**Computed shear modulus, density, elastic constant C11 and Debye temperature for crystals that contain aluminium**

Listed here are the shear modulus, density, elastic constant C11 and Debye temperature of 11 crystals that contain aluminium. Each value was computed with LDA in VASP.

```
crystal      structure  shear modulus (GPa)  density (g/cm³)  C11 (GPa)  elastic Debye temperature (K)
MgZrAlIr         F-43m                 66.5             8.66        203                          366.2
AlRu             P2_13                 87.5             7.89        311                          466.6
AlTlSe2         I4/mcm                 19.1             6.64         58                          194.2
HfAl3       Cu3Au type                 72.4             6.61        197                          431.0
AlCuO2        P6_3/mmc                 87.6             5.27        320                          637.4
TiAlCu    half-Heusler                 65.0             4.97        211                          482.1
LiAlSe2           R-3m                 41.9             4.45        143                          385.5
AlAs              Pa-3                 44.6             4.11        131                          397.4
LiAlGe    half-Heusler                 54.3             3.41        126                          505.4
AlN        zinc blende                119.3             3.31        298                          914.0
AlBP2              R3m                 73.9             2.66        204                          696.1
```

- Of these crystals, AlN has the highest shear modulus, at 119.3 GPa. AlTlSe2 has the lowest shear modulus, at 19.1 GPa.
- Crystals with a higher elastic constant C11 mostly have a higher shear modulus too.
- Compare TiAlCu and HfAl3. The elastic constant C11 is higher for TiAlCu (211 GPa) than for HfAl3 (197 GPa). The shear modulus is lower for TiAlCu (65.0 GPa) than for HfAl3 (72.4 GPa).